### Calculated density and volume per atom for crystals that contain boron

I ran CHGNet 0.3.0 calculations in the chgnet package for 11 crystals that contain boron and collected their density and volume per atom in the table below. The column with the mean atomic mass comes from the formula alone.

| crystal | density (g/cm³) | volume per atom (Å³) | mean atomic mass (u) |
|---|---|---|---|
| Sc3InB (Pm-3m) | 4.26 | 20.310 | 52.1 |
| BAs (wurtzite) | 5.06 | 14.061 | 42.9 |
| LuOs3B2 (P6/mmm) | 15.96 | 13.308 | 127.9 |
| B2AsP (P-4m2) | 4.18 | 12.674 | 31.9 |
| GaBPN (P3m1) | 4.21 | 12.362 | 31.4 |
| GePbB2O6 (R-3) | 5.72 | 11.533 | 39.7 |
| Mn4AlGaB4 (C2/m) | 6.34 | 9.417 | 36.0 |
| AlFe2B2 (Cmmm) | 5.84 | 9.118 | 32.1 |
| MnCr4FeB4 (P4/m) | 6.82 | 8.815 | 36.2 |
| CrB (I4_1/amd) | 6.26 | 8.324 | 31.4 |
| BN (zinc blende) | 3.47 | 5.941 | 12.4 |

- Sc3InB has the largest volume per atom in the table, at 20.310 Å³, and BN the smallest volume per atom, at 5.941 Å³.
- Crystals with a larger volume per atom tend to have a higher mean atomic mass as well, though not in every case.
- An example against the trend: GaBPN has a larger volume per atom than MnCr4FeB4, 12.362 Å³ compared with 8.815 Å³, and still a lower mean atomic mass, 31.4 u compared with 36.2 u.